For 12 crystals of two elements, the elastic constant C12, density and transverse speed of sound were calculated with SevenNet-0, using SevenNet. The results are given in the table below.

```
crystal    structure  C12 (GPa)  density (g/cm³)  transverse speed of sound (km/s)
ScP        rock salt      32.30            3.346                              3.76
Ga2O3            R-3     148.52            5.903                              3.46
Mn5Al2          R-3m      81.58            6.566                              2.86
SnO2        I4_1/amd      71.65            5.858                              2.61
BaS        rock salt      16.99            4.170                              2.26
SrCl2       fluorite      20.41            3.004                              2.26
Nb3Hg          Pm-3n     137.48           10.628                              2.02
CuIr           P-3m1     256.65           15.738                              1.94
CoCu7          P-6m2     112.96            8.163                              1.87
MnPd          P4/mmm     122.63            8.765                              1.59
PdAs2           Pa-3     102.05            7.515                              1.32
InBi     zinc blende      27.69            6.693                              1.24
```

The highest density in the table belongs to CuIr (15.738 g/cm³), and the lowest belongs to SrCl2 (3.004 g/cm³). The density and the elastic constant C12 mostly move in the same direction. A crystal with a higher density usually also has a higher elastic constant C12. One exception: CoCu7 has a higher density than Ga2O3 (8.163 g/cm³ against 5.903 g/cm³), while the elastic constant C12 of CoCu7 is lower (112.96 GPa against 148.52 GPa). In the comparison of InBi with SnO2, the tendency is broken as well. The density is 6.693 g/cm³ for InBi and 5.858 g/cm³ for SnO2, so InBi has the higher density. The elastic constant C12 of InBi is still lower, with 27.69 GPa against 71.65 GPa.